### Density, density of states near the Fermi level and mean nearest-neighbour distance in a set of crystals of space group P-6m2

The table covers 7 crystals of space group P-6m2. Its columns give the density, density of states near the Fermi level and mean nearest-neighbour distance, computed with PW91 in SIESTA. Bear in mind that the mean atomic mass is not a computed value. The formula fixes it.

| crystal | density (g/cm³) | DOS within 0.2 eV of the Fermi level (states/eV per atom) | mean nearest-neighbour distance (Å) | mean atomic mass (u) |
|---|---|---|---|---|
| Cu6PtRh | 11.1 | 0.555 | 2.60 | 84.9 |
| Mn2PI | 5.3 | 0.588 | 2.65 | 66.9 |
| Ti4PdSi | 5.7 | 0.935 | 2.56 | 54.3 |
| Ti2P4Te | 3.3 | 0.509 | 2.43 | 49.6 |
| VCo2MoP4 | 6.1 | 0.476 | 2.31 | 48.6 |
| Ti2P4Se | 3.0 | 0.624 | 2.39 | 42.7 |
| Ti2P4S | 2.7 | 0.680 | 2.37 | 36.0 |

On the whole, a crystal with a higher mean atomic mass also has a higher density. This is a tendency, not a law. Mn2PI is an exception. Its mean atomic mass is higher than that of VCo2MoP4 (66.9 u against 48.6 u). Yet its density is lower: 5.3 g/cm³ against 6.1 g/cm³. The atoms of Mn2PI are heavier than those of VCo2MoP4. Even so, Mn2PI is less dense. Its volume per atom is 20.832 Å³, compared with 13.157 Å³. Since density is mean atomic mass over volume per atom, the larger volume explains it fully.